Data on crystals of space group Immm: transverse speed of sound, minimum optical phonon frequency, density and formation energy

The table lists the transverse speed of sound, minimum optical phonon frequency, density and formation energy of 17 crystals of space group Immm, calculated with SevenNet-0 in SevenNet 0.13.0.

| crystal | transverse speed of sound (km/s) | min. optical phonon at Γ (cm⁻¹) | density (g/cm³) | formation energy (eV/atom) |
|---|---|---|---|---|
| Ti4CrN5 | 4.470 | 88 | 5.452 | -1.497 |
| Sc4GaN5 | 4.877 | 110 | 4.772 | -1.590 |
| YSc2N3 | 4.662 | 178 | 4.833 | -1.850 |
| Y3In2N5 | 3.445 | 84 | 6.637 | -0.962 |
| VW3Si8 | 2.829 | 88 | 8.481 | -0.422 |
| ZrNb2O6 | 3.185 | 102 | 6.340 | -2.635 |
| Ti4TaN5 | 4.017 | 92 | 7.431 | -1.657 |
| Ti4WN5 | 3.646 | -71 | 7.612 | -1.446 |
| Ta2CrC3 | 3.161 | 83 | 11.759 | -0.326 |
| Zr4TiN5 | 3.917 | 111 | 6.780 | -1.699 |
| MnFeNi5Pt | 2.317 | 56 | 10.474 | -0.072 |
| HfTi2N3 | 3.734 | 128 | 8.410 | -1.800 |
| Sc4InN5 | 4.347 | 119 | 5.151 | -1.520 |
| YSc4N5 | 4.742 | 141 | 4.611 | -1.884 |
| Sc4AlN5 | 5.173 | -134 | 4.219 | -1.772 |
| Mn5CoSi6 | 3.479 | 36 | 5.079 | -0.319 |
| Hf2TiO6 | 3.051 | -88 | 8.890 | -3.281 |

The transverse speed of sound and the density tend to move in opposite directions: a higher transverse speed of sound usually goes with a lower density. Compare Ti4TaN5 and Mn5CoSi6: the transverse speed of sound is 4.017 km/s for Ti4TaN5 and 3.479 km/s for Mn5CoSi6, while the density is 7.431 g/cm³ and 5.079 g/cm³. So the crystal with the higher transverse speed of sound here has the higher density. At nearly equal transverse speed of sound, 3.185 km/s for ZrNb2O6 and 3.161 km/s for Ta2CrC3, the two crystals differ clearly in density, with 6.340 g/cm³ and 11.759 g/cm³. Down one group, the transverse speed of sound falls at each step: Sc4AlN5 5.173 km/s, Sc4GaN5 4.877 km/s, Sc4InN5 4.347 km/s. The highest transverse speed of sound in the table belongs to Sc4AlN5, at 5.173 km/s, and the lowest to MnFeNi5Pt, at 2.317 km/s.

The phonon frequencies below follow the usual convention: a negative value marks an imaginary frequency, which means the structure is unstable in this form.